**Computed maximum gap near the Fermi level and change in volume per atom of point defects in crystals that contain silicon**

For 12 point defects in crystals that contain silicon, maximum gap near the Fermi level and change in volume per atom were calculated with PBEsol in GPAW 26.7.0 and are tabulated below.

```
crystal     crystal structure                      defect  max. gap near the Fermi level (eV)  change in volume (%)
Sr2Ca2SiGe             Pmn2_1   Y-doped, cell of 24 atoms                                 0.4                  -0.6
SiGe3                     R3m  Al-doped, cell of 28 atoms                                 0.2                   0.8
Si2GeN4                   R3m   O-doped, cell of 28 atoms                                 2.3                   1.0
Si2Ge                    C2/m   B-doped, cell of 24 atoms                                 0.3                  -3.8
SiGe              zinc blende                     3.7% Ga                                 0.4                   0.3
Si3N4                   Fd-3m                    4.17% Fe                                 1.4                   0.3
SiGeSn2O8                Immm                    12.5% Bi                                 0.7                   1.8
Si                   P6_3/mmc                    2.78% Ga                                 0.2                   0.4
NaSi2N3                Cmc2_1                      25% Cd                                 2.3                   1.4
VCoNiSi3                  R3m  Ta-doped, cell of 24 atoms                                 0.4                   1.7
Si7Ge                      Cm                    3.57% Mg                                 0.3                   1.7
SiGeSn2C4               P-4m2  In-doped, cell of 32 atoms                                 1.0                   0.1
```

Extremes of change in volume per atom: SiGeSn2O8 with 12.5% Bi at 1.8 % and B-doped Si2Ge at -3.8 %. No clear trend links the maximum gap near the Fermi level to the change in volume per atom for these crystals.